Calculations with optPBE-vdW in VASP 6.6.1 were carried out for 11 crystals of two elements. The table gives the resulting volume per atom and density. The column for mean atomic mass requires no calculation of the kind described above. It is determined by the formula.

```
crystal,volume per atom (Å³),mean atomic mass (u),density (g/cm³)
InTe (rock salt),31.88,121,6.3
CdS (wurtzite),26.43,72,4.5
SiC (zinc blende),10.57,20,3.1
ScS (rock salt),17.99,39,3.6
NbRh (P4/mmm),15.94,98,10.2
ScF3 (ReO3 type),16.86,25,2.5
FeI2 (CdI2 type),32.35,103,5.3
LaTe (rock salt),34.57,133,6.4
WC (WC type),10.66,98,15.3
ZnS (P6_3mc),20.47,49,4.0
SnSe2 (CdI2 type),27.85,92,5.5
```

In most cases, a crystal with a larger volume per atom also has a higher mean atomic mass. The tendency does not hold for ZnS and WC. Although the volume per atom of ZnS is larger (20.47 Å³, compared with 10.66 Å³), its mean atomic mass of 49 u is lower than the 98 u of WC.

The comparison of CdS with NbRh gives one more exception. CdS has the larger volume per atom (26.43 Å³, against 15.94 Å³ for NbRh), while its mean atomic mass of 72 u is nonetheless lower than the 98 u found for NbRh. The largest volume per atom in the table belongs to LaTe, at 34.57 Å³. The smallest belongs to SiC, at 10.57 Å³. For SiC and WC the volume per atom is 10.57 Å³ and 10.66 Å³, nearly equal, whereas the mean atomic mass is clearly different, 20 u and 98 u.